## Results for crystals that contain oxygen: density and band gap

For 10 crystals that contain oxygen, the density and band gap were calculated with PBEsol using VASP. The results are collected in the following table.

| crystal | density (g/cm³) | band gap (eV) |
|---|---|---|
| SrTaNO2 (I4/mcm) | 8.14 | 0.778 |
| Zr2TiNbO8 (Pmmm) | 5.23 | 0.000 |
| ScAl3O6 (P-3m1) | 3.79 | 4.114 |
| SrAl2PbO6 (R32) | 6.93 | 0.000 |
| NaLiNb2O6 (C2/c) | 3.96 | 3.808 |
| NiSbO3 (R-3c) | 7.21 | 0.000 |
| SrCaPt6O8 (Pm-3) | 12.09 | 0.000 |
| MgAlInO4 (Imma) | 4.88 | 2.633 |
| Sr2NbBiO6 (Pmm2) | 5.72 | 1.366 |
| ScInSeO2 (P2/m) | 5.39 | 0.000 |

There is a general tendency for the band gap to be smaller in crystals with a higher density. One departure from the trend concerns SrTaNO2 and Zr2TiNbO8. With a density of 8.14 g/cm³, SrTaNO2 lies above Zr2TiNbO8 at 5.23 g/cm³, but its band gap, 0.778 eV, is larger than that of Zr2TiNbO8, 0.000 eV.